Calculated maximum atomic spin moment and band gap on the k-point mesh for crystals that contain nickel

We ran r2SCAN calculations in VASP 6.6.1 for 13 crystals that contain nickel. The table shows the resulting maximum atomic spin moment and band gap on the k-point mesh. Structure relaxation was a separate step. It used another method, PBE+U. A gap below 0.1 eV counts as zero. The column with mean atomic mass is not a result of the calculations. It follows directly from the formula.

| crystal | max. spin moment of an atom (μB) | gap on the k-point mesh (eV) | mean atomic mass (u) |
|---|---|---|---|
| RbNiPbO4 (Pnma) | 1.8 | 0.4 | 59.34 |
| LiAlNi2O4 (P4/nmm) | 0.0 | 0.5 | 26.91 |
| ScCoNiO4 (Pmc2_1) | 1.9 | 0.0 | 32.37 |
| RbGaNiF6 (Imma) | 1.8 | 3.3 | 36.43 |
| Fe2NiBi3O9 (C2/m) | 4.0 | 0.0 | 62.75 |
| Ti4Ni3PbO12 (Im-3) | 1.7 | 1.3 | 38.34 |
| CsNi2As6O18 (Cm) | 1.9 | 0.0 | 36.59 |
| Sr3Ni2O5F2 (I4/mmm) | 1.1 | 0.0 | 41.52 |
| Rb2KNi2F7 (I4/mmm) | 1.7 | 3.2 | 38.37 |
| CaV2NiO7 (Pmmn) | 1.7 | 0.0 | 28.42 |
| Cs2Ni2Si2O7 (P-31m) | 1.7 | 2.9 | 42.41 |
| Ba2Y2Ni4O11 (Cmmm) | 1.1 | 0.0 | 45.43 |
| Rb4MnNi3F12 (R-3m) | 4.6 | 2.8 | 40.04 |

Plot band gap on the k-point mesh against mean atomic mass for these crystals. The points show no clear pattern. Of the crystals listed, 10 contain oxygen. Their band gap on the k-point mesh averages 0.5 eV, against 3.1 eV for the others.